Table of work function and maximum atomic spin moment for films with (001) faces

Calculated with r2SCAN in VASP, the work function and maximum atomic spin moment of 10 films with (001) faces are set out below. The structures used had previously been relaxed with PBE.

| crystal | crystal structure | film | work function (eV) | max. spin moment of an atom (μB) |
|---|---|---|---|---|
| MnGe(001) | P2_13 | 4.8 Å | 4.63 | 3.474 |
| Co5Ru(001) | P2/m | 6.2 Å | 5.10 | 2.032 |
| Mn2As(001) | P4/nmm | 19.0 Å | 3.76 | 3.898 |
| Fe2Ni2Pt(001) | – | 13 Å, Pt at the surface | 4.84 | 3.139 |
| V4GaS8(001) | F-43m | 9.7 Å | 5.07 | 1.562 |
| Fe(001) | bcc | 8.5 Å | 3.75 | 3.182 |
| Co3Cu2(001) | Immm | 19.0 Å | 4.50 | 1.905 |
| VO2(001) | P4_2/mnm | 5.7 Å | 5.22 | 1.171 |
| FeGe(001) | P2_13 | 4.7 Å | 4.58 | 2.695 |
| EuS(001) | rock salt | 8.8 Å | 2.35 | 6.552 |

The largest maximum atomic spin moment in the table belongs to EuS(001), at 6.552 μB, and the smallest to VO2(001), at 1.171 μB. There is a general tendency for a larger maximum atomic spin moment to be accompanied by a smaller work function. The tendency does not hold for Fe2Ni2Pt(001) and Co3Cu2(001). Here the crystal with the larger maximum atomic spin moment, Fe2Ni2Pt(001) (3.139 μB against 1.905 μB), has the larger work function (4.84 eV against 4.50 eV).